Calculated gap between filled and empty levels, defect formation energy and outward shift of the neighbours of point defects in crystals that contain oxygen

The table lists the gap between filled and empty levels, defect formation energy and outward shift of the neighbours of 15 point defects in crystals that contain oxygen, calculated with LDA in VASP.

| crystal | crystal structure | defect | gap between filled and empty levels (eV) | defect formation energy (eV) | mean outward shift of neighbours (Å) |
|---|---|---|---|---|---|
| Ba2SrTi3O9 | P4mm | Ti vacancy (site 2 of 3), cell of 29 atoms | 0.00 | 15.6 | 0.12 |
| Li2TaNbO6 | R3 | Li-on-Nb antisite, cell of 40 atoms | 0.00 | 13.6 | 0.09 |
| Al2O3 | C2/m | Al vacancy (6-fold site), cell of 29 atoms | 0.00 | 13.4 | 0.20 |
| SiO2 | I-42d | Si vacancy, cell of 23 atoms | 0.00 | 7.9 | −0.13 |
| YNbO4 | P2_1 | O vacancy (next to 2 Nb, 4 O and 2 Y), cell of 23 atoms | 0.09 | 5.9 | −0.05 |
| MgZnO2 | C2/m | O vacancy (next to 3 Mg and 1 Zn), cell of 31 atoms | 1.70 | 5.8 | −0.05 |
| Ta2O5 | Cm | O vacancy (site 8 of 11), cell of 41 atoms | 1.35 | 5.6 | −0.04 |
| ZrTiPb2O6 | P4mm | O vacancy (next to 1 Ti), cell of 29 atoms | 0.00 | 5.5 | 0.18 |
| HfTiPb2O6 | Pmm2 | O vacancy (site 4 of 5), cell of 29 atoms | 0.66 | 5.2 | 0.18 |
| SiGeO4 | Pc | O vacancy (site 1 of 4), cell of 23 atoms | 4.43 | 4.2 | −0.27 |
| WO3 | P-42_1m | W vacancy, cell of 31 atoms | 0.09 | 3.4 | −0.35 |
| Zn3CdO4 | P3m1 | O vacancy (site 3 of 4), cell of 31 atoms | 0.94 | 2.2 | −0.17 |
| Ga2O3 | R-3c | O vacancy, cell of 39 atoms | 2.30 | 1.6 | −0.09 |
| NaIO4 | I4_1/a | O vacancy, cell of 23 atoms | 1.74 | −0.1 | −0.21 |
| SiGeN2O | Cc | Si-on-Ge antisite, cell of 30 atoms | 3.97 | −2.8 | −0.09 |

On the whole, the gap between filled and empty levels falls as the defect formation energy rises, though the trend admits exceptions. One departure from the trend concerns the O vacancy in MgZnO2 and the W vacancy in WO3. The defect formation energy is 5.8 eV for the O vacancy in MgZnO2 and 3.4 eV for the W vacancy in WO3, while the gap between filled and empty levels is 1.70 eV and 0.09 eV respectively, so the gap between filled and empty levels of the O vacancy in MgZnO2 is larger. The Ti vacancy in Ba2SrTi3O9 shows the highest defect formation energy in the table (15.6 eV), while the Si-on-Ge antisite in SiGeN2O shows the lowest defect formation energy (−2.8 eV). Defect energies are stated for neutral defects, with atoms exchanged against the pure elements.